**Results for films that contain sulfur: electron affinity, band gap and ionisation energy**

Below are the electron affinity, band gap and ionisation energy of 6 films that contain sulfur. All values come from calculations with PBEsol in PySCF 2.15.1. The crystal structures were relaxed beforehand with r2SCAN.

```
crystal            crystal structure    film  electron affinity (eV)  band gap (eV)  ionisation energy (eV)
Cd2SeS(10-10)                 P6_3mc  11.0 Å                   4.717           0.89                   5.609
Cd3Se2S(010)                  Cmc2_1  11.0 Å                   4.498           1.23                   5.732
Zr2HfS6(10-10)                 P-3m1   8.1 Å                   5.322           1.24                   6.566
PtS(101)                    P4_2/mmc  15.1 Å                   5.043           0.27                   5.310
SnPb4Se3S2(11-20)               R-3m   8.5 Å                   3.531           0.88                   4.413
PbSnS2(010)                     Amm2  10.2 Å                   3.969           0.86                   4.826
```

Crystals with a larger electron affinity tend to have a higher ionisation energy as well, though not without exception. Not every pair follows the tendency. PtS(101) has the larger electron affinity (5.043 eV, compared with 4.498 eV for Cd3Se2S(010)), yet its ionisation energy is lower (5.310 eV, compared with 5.732 eV). With 5.322 eV, the electron affinity of Zr2HfS6(10-10) is the largest in the table. The electron affinity of SnPb4Se3S2(11-20), 3.531 eV, is the smallest.